## Shear modulus and longitudinal speed of sound calculated for crystals that contain tin

We calculated the shear modulus and longitudinal speed of sound of 13 crystals that contain tin with SevenNet-0 in SevenNet. The table gives the values. The mean atomic mass in the table was not a result of the calculations but followed from the formula of each crystal.

\begin{tabular}{lrrr}
\hline
crystal & shear modulus (GPa) & longitudinal speed of sound (km/s) & mean atomic mass (u) \\
\hline
NiSnSb2 (R3m) & 6.2 & 3.092 & 105.23 \\
CaCuAuSn2 (P-1) & 9.5 & 2.994 & 107.60 \\
TiSnS4 (Imma) & 17.4 & 4.032 & 49.14 \\
NiCu5Sn2 (Pmm2) & 22.9 & 4.096 & 76.73 \\
SnCO4 (C2) & 24.3 & 4.898 & 32.45 \\
Si3Ge3SnC (Cm) & 25.5 & 4.837 & 54.11 \\
NiCu2Sn (Amm2) & 27.8 & 4.368 & 76.12 \\
BaScNbSnO6 (R3m) & 38.7 & 5.408 & 48.99 \\
Mg5Sn2O7 (C2/m) & 39.0 & 5.184 & 33.64 \\
SnPbSO2 (P4/mmm) & 50.9 & 4.657 & 77.99 \\
BaCaSn2O6 (P4/mmm) & 72.7 & 6.234 & 51.08 \\
Hf2GeSnO8 (P2/m) & 91.4 & 6.311 & 56.36 \\
ZrSiGeSnO8 (Pmmm) & 96.3 & 7.796 & 36.55 \\
\hline
\end{tabular}

A higher shear modulus tended to go with a higher longitudinal speed of sound in this set. Comparing NiCu2Sn with SnCO4 went against the tendency: the shear modulus of NiCu2Sn was higher (27.8 GPa against 24.3 GPa), yet its longitudinal speed of sound was lower (4.368 km/s against 4.898 km/s).

In this set, the shear modulus was highest for ZrSiGeSnO8, with 96.3 GPa, and lowest for NiSnSb2, with 6.2 GPa. Averaged over the 7 crystals that contain oxygen, the shear modulus was 59.0 GPa. For the other crystals, the mean was 18.2 GPa. We did not determine whether every crystal in the list can be made. Some of them exist only on paper, and calculations of this kind do not decide the question.